Outward shift of the neighbours, maximum shift of a host atom and density of states near the Fermi level for a set of vanadium vacancies

For 14 vanadium vacancies, the table gives the outward shift of the neighbours, maximum shift of a host atom and density of states near the Fermi level. The calculations used PBEsol as implemented in the unnamed code.

```
crystal  crystal structure                                                    defect  mean outward shift of neighbours (Å)  max. shift of a host atom (Å)  DOS within 0.4 eV of the Fermi level (states/eV per atom)
VClO                     –                        V vacancy, sheet, cell of 23 atoms                                 0.169                          0.220                                                      0.682
VNiPt                 Pmmm  V vacancy (next to 2 Ni, 8 Pt and 2 V), cell of 35 atoms                                −0.033                          0.120                                                      0.901
ZrVP                  Pnma                               V vacancy, cell of 23 atoms                                −0.001                          0.061                                                      0.528
Ta3V3B4               P2/m                 V vacancy (6-fold site), cell of 29 atoms                                 0.071                          0.102                                                      0.466
TaNbVN3                P-6                               V vacancy, cell of 35 atoms                                 0.073                          0.079                                                      0.250
NbVN2                  P-6                 V vacancy (site 3 of 3), cell of 35 atoms                                 0.114                          0.128                                                      0.315
NbVO4                 Imm2                               V vacancy, cell of 23 atoms                                 0.216                          0.347                                                      0.309
NbV2Te6               C2/m                               V vacancy, cell of 26 atoms                                −0.091                          0.430                                                      0.658
VNi2                  Immm                               V vacancy, cell of 26 atoms                                −0.038                          0.200                                                      0.980
V5Ga2C3               R-3m                 V vacancy (site 3 of 3), cell of 39 atoms                                −0.028                          0.073                                                      0.472
V15Ru                Pm-3m                 V vacancy (site 1 of 4), cell of 31 atoms                                −0.143                          0.143                                                      1.366
V6O7F5                Amm2         V vacancy (next to 1 F and 5 O), cell of 35 atoms                                 0.195                          0.288                                                      0.461
VWS4                     –                        V vacancy, sheet, cell of 35 atoms                                 0.020                          0.048                                                      0.471
VCrO3                  R3c                               V vacancy, cell of 39 atoms                                 0.139                          0.156                                                      0.447
```

The maximum shift of a host atom and the outward shift of the neighbours show no clear relation in this table. Crystals that contain oxygen (4 of them) have a mean maximum shift of a host atom of 0.253 Å, compared with 0.138 Å for the others.